# Mean nearest-neighbour distances: results for crystals of space group P3m1

Here are the calculated mean nearest-neighbour distances of 20 crystals of space group P3m1. Method: LDA, run in SIESTA. The mean atomic mass was not computed. It is taken from each formula.

| crystal | mean atomic mass (u) | mean nearest-neighbour distance (Å) |
|---|---|---|
| CuAgCl2 | 60.6 | 2.304 |
| MgHgO2 | 64.2 | 2.010 |
| Ga3InSe2S2 | 68.3 | 2.437 |
| GaIn2AsP2 | 72.7 | 2.460 |
| W2MoS6 | 72.9 | 2.393 |
| AlInSbP | 73.6 | 2.513 |
| TaNbN2 | 75.5 | 1.966 |
| Ga5InAs6 | 76.1 | 2.454 |
| Cu2SbBr | 82.2 | 2.431 |
| ZnHgS2 | 82.5 | 2.349 |
| Ge3Sn | 84.1 | 2.508 |
| Ta5MoC3N3 | 89.9 | 2.174 |
| VSn2Te3SeS2 | 90.5 | 2.678 |
| GaGe2BiSe5 | 91.0 | 2.673 |
| Mo2TeSe3 | 92.7 | 2.564 |
| SiGe2Pb | 95.1 | 2.490 |
| Ge5Sn2Pb | 101.0 | 2.534 |
| Cu2Ag5Sn5 | 105.0 | 2.814 |
| Ge3Sn4Pb | 112.5 | 2.665 |
| NiAuPdSn | 120.2 | 2.484 |

A higher mean atomic mass tends to go with a larger mean nearest-neighbour distance. Compare Ta5MoC3N3 and GaIn2AsP2. Ta5MoC3N3 has a higher mean atomic mass (89.9 u, against 72.7 u for GaIn2AsP2), but a smaller mean nearest-neighbour distance (2.174 Å, against 2.460 Å). Compare Ta5MoC3N3 and VSn2Te3SeS2. Their mean atomic mass is almost the same, 89.9 u and 90.5 u, but the mean nearest-neighbour distance differs: 2.174 Å against 2.678 Å.

These calculations do not show whether all of these crystals can be made. Some exist only on paper.